Maximum atomic spin moment and mean nearest-neighbour distance of films that contain iron

The table below lists the maximum atomic spin moment and mean nearest-neighbour distance of 17 films that contain iron, as calculated with r2SCAN in the unnamed plane-wave code.

| crystal | crystal structure | film | max. spin moment of an atom (μB) | mean nearest-neighbour distance (Å) |
|---|---|---|---|---|
| RbFeCl3(10-10) | P6_3/mmc | 12.2 Å | 3.548 | 2.644 |
| MgFeF4(100) | Cmmm | 10.0 Å | 3.437 | 1.970 |
| TiFeO3(10-11) | R-3 | 8.3 Å | 3.419 | 1.866 |
| FeCo4Ni4(001) | I4/mmm | 3.5 Å | 3.291 | 2.406 |
| Fe3Pt(311) | Cu3Au type | 6.6 Å | 3.271 | 2.512 |
| FeNi(110) | P4/mmm | 5.2 Å | 3.224 | 2.475 |
| FeRu4(10-10) | – | 12 Å, Fe at the surface | 3.172 | 2.600 |
| Fe2Co3Ge(10-10) | P-3m1 | 3.4 Å | 3.151 | 2.339 |
| FeCo(110) | – | 10 Å, Fe at the surface | 3.103 | 2.405 |
| Al2Fe3Co5(110) | – | 10 Å, Al at the surface | 3.024 | 2.404 |
| GaFe3(311) | Cu3Au type | 5.4 Å | 3.018 | 2.477 |
| Fe3Co5Pd2(110) | – | 10 Å, Pd at the surface | 2.996 | 2.401 |
| FeCo8Ni3(10-10) | P-31m | 3.7 Å | 2.932 | 2.324 |
| Ba2FeBiO6(110) | Fm-3m | 11.7 Å | 2.871 | 2.061 |
| Al3Fe4(001) | – | 10 Å, Al at the surface | 2.548 | 2.467 |
| AlGa2Fe4(001) | – | 10 Å, Ga at the surface | 2.535 | 2.472 |
| Al5Fe3(110) | P4/mmm | 4.1 Å | 2.506 | 2.518 |

The maximum atomic spin moment is largest for RbFeCl3(10-10), at 3.548 μB, and smallest for Al5Fe3(110), at 2.506 μB. For this set, the mean nearest-neighbour distance and the maximum atomic spin moment appear to be unrelated.

Although the mean nearest-neighbour distance is almost equal for Fe3Pt(311) (2.512 Å) and Al5Fe3(110) (2.518 Å), the maximum atomic spin moment differs markedly, at 3.271 μB against 2.506 μB. A mean maximum atomic spin moment of 2.653 μB is found for the 4 crystals that contain aluminium, compared with 3.187 μB for the rest.